# Table of change in volume per atom and gap between filled and empty levels for germanium-doped crystals that contain oxygen

The following table contains the calculated change in volume per atom and gap between filled and empty levels for 11 germanium-doped crystals that contain oxygen. All values were obtained with PBEsol in GPAW.

<table>
<tr><th>crystal</th><th>crystal structure</th><th>defect</th><th>change in volume (%)</th><th>gap between filled and empty levels (eV)</th></tr>
<tr><td>SnSiO4</td><td>P2_1</td><td>Ge-doped, cell of 36 atoms</td><td>-2.28</td><td>3.225</td></tr>
<tr><td>ZnAg2SiO4</td><td>Pc</td><td>Ge-doped, cell of 32 atoms</td><td>1.60</td><td>0.322</td></tr>
<tr><td>Al3InO6</td><td>R3</td><td>Ge-doped, cell of 40 atoms</td><td>1.67</td><td>0.000</td></tr>
<tr><td>LaNbSi2O8</td><td>I-4m2</td><td>Ge-doped, cell of 48 atoms</td><td>1.07</td><td>2.362</td></tr>
<tr><td>BAsO4</td><td>I-4</td><td>Ge-doped, cell of 30 atoms</td><td>1.19</td><td>0.000</td></tr>
<tr><td>SiO2</td><td>I4_1/amd</td><td>Ge-doped, cell of 30 atoms</td><td>2.05</td><td>5.106</td></tr>
<tr><td>CdAs2O6</td><td>P-31m</td><td>Ge-doped, cell of 27 atoms</td><td>-0.21</td><td>0.000</td></tr>
<tr><td>ZrHfSi2O8</td><td>I-4m2</td><td>Ge-doped, cell of 36 atoms</td><td>1.34</td><td>4.734</td></tr>
<tr><td>SiCO4</td><td>C222_1</td><td>Ge-doped, cell of 24 atoms</td><td>1.33</td><td>4.852</td></tr>
<tr><td>In2O3</td><td>R-3c</td><td>Ge-doped, cell of 30 atoms</td><td>-1.17</td><td>0.000</td></tr>
<tr><td>Al3NO3</td><td>R-3m</td><td>Ge-doped, cell of 28 atoms</td><td>7.54</td><td>0.000</td></tr>
</table>

Averaged over the 6 crystals that contain silicon, the gap between filled and empty levels was 3.433 eV, whereas the average over the rest was 0.000 eV. In this set of crystals, the gap between filled and empty levels varied without any apparent dependence on the change in volume per atom.